## Density and mean nearest-neighbour distance of crystals of space group P6_3/mmc that contain gold

Values of density and mean nearest-neighbour distance for 9 crystals of space group P6_3/mmc that contain gold are given below. They were calculated with LAMMPS at the EAM level. The mean atomic mass is not a calculated result. It follows from the formula.

| crystal | density (g/cm³) | mean nearest-neighbour distance (Å) | mean atomic mass (u) |
|---|---|---|---|
| Mg3Au | 5.45 | 3.04 | 67.5 |
| MgAlAu2 | 9.58 | 2.78 | 111.3 |
| Cu3Au | 12.20 | 2.63 | 96.9 |
| Ag3Au | 12.76 | 2.85 | 130.1 |
| AlAu2 | 13.39 | 2.72 | 140.3 |
| AgAu2 | 16.14 | 2.71 | 167.3 |
| CuAu2 | 16.50 | 2.61 | 152.5 |
| NiAu3 | 17.27 | 2.77 | 162.4 |
| Au | 19.23 | 2.88 | 197.0 |

For Mg3Au the mean nearest-neighbour distance is 3.04 Å, the largest value here. For CuAu2 it is 2.61 Å, the smallest value. The mean nearest-neighbour distance does not follow the density in any clear way in these data.